What follows is a table of effective electron mass and density for 18 crystals of space group C2/m, computed with VASP at the PBE level.

```
crystal      electron mass (mₑ)  density (g/cm³)
Sr2SnPbO6                 0.434             6.78
HfZnO3                    0.411             7.60
Sc4GaInN6                 0.496             5.39
Sc4InN5                   0.417             5.12
HfZnTl2S4                 0.678             6.84
Na3Li2Cl5                 0.428             2.09
YAl5N6                    0.385             4.43
Mg5ZnSi2O10               0.369             3.45
In2O3                     0.138             6.69
Mg5HgO6                   0.289             5.44
YSc2In2N5                 0.493             6.21
HfSiGe4N8                 0.186             6.83
GaInS3                    0.121             4.13
YAl3O6                    0.394             3.78
V2MnO6                    1.920             3.42
Al2O3                     0.370             3.51
LaScCu2O4                 0.730             4.97
Ga2O3                     0.219             5.66
```

The effective electron mass is largest for V2MnO6, with 1.920 mₑ, and smallest for GaInS3, with 0.121 mₑ. There is no evident connection between the effective electron mass and the density of the crystals listed here. Although the effective electron mass of Sr2SnPbO6 is close to that of Na3Li2Cl5, at 0.434 mₑ compared with 0.428 mₑ, the two crystals have clearly different densities, 6.78 g/cm³ for Sr2SnPbO6 and 2.09 g/cm³ for Na3Li2Cl5. In the series Al2O3 0.370 mₑ, Ga2O3 0.219 mₑ, In2O3 0.138 mₑ, where only one element changes as it moves down its group, the effective electron mass falls at every step. The calculations say nothing about whether each of these crystals can be made, and a number of them exist only on paper.